# Calculated minimum direct gaps for crystals of three elements

We take 14 crystals of three elements and compare their minimum direct gaps, calculated with PW91 using GPAW 26.7.0. We used structures already relaxed with PBEsol and did not relax them again. The mean atomic mass is not a calculated result. It follows directly from the formula.

| crystal | structure | mean atomic mass (u) | minimum direct gap (eV) |
|---|---|---|---|
| YAlSe3 | R-3c | 70.56 | 0.735 |
| Ag4Cl3F | P4/mmm | 69.60 | 2.010 |
| NbBiO4 | Cmmm | 60.98 | 1.362 |
| BaSnO3 | cubic perovskite | 60.81 | 1.405 |
| Zn4TeS3 | P3m1 | 60.66 | 0.310 |
| PbTiO3 | cubic perovskite | 60.61 | 1.603 |
| ScBiO3 | R3c | 60.39 | 3.203 |
| ScIn3O6 | R3 | 48.54 | 2.330 |
| GeSn3O8 | P-4m2 | 46.40 | 1.397 |
| Ag2CO3 | C2/m | 45.96 | 0.387 |
| Li2PtF6 | P4_2/mnm | 35.88 | 2.555 |
| MgZn3O4 | Amm2 | 35.56 | 1.355 |
| Sc5InN6 | C2/m | 35.30 | 1.258 |
| Li2HCl | R-3m | 12.58 | 4.104 |

- Plot mean atomic mass against minimum direct gap for this set and you get a scatter without an obvious trend.
- NbBiO4 and MgZn3O4 match in minimum direct gap, 1.362 eV to 1.355 eV, yet differ clearly in mean atomic mass, 60.98 u to 35.56 u.
- The minimum direct gap spans from Zn4TeS3, at 0.310 eV, to Li2HCl, at 4.104 eV.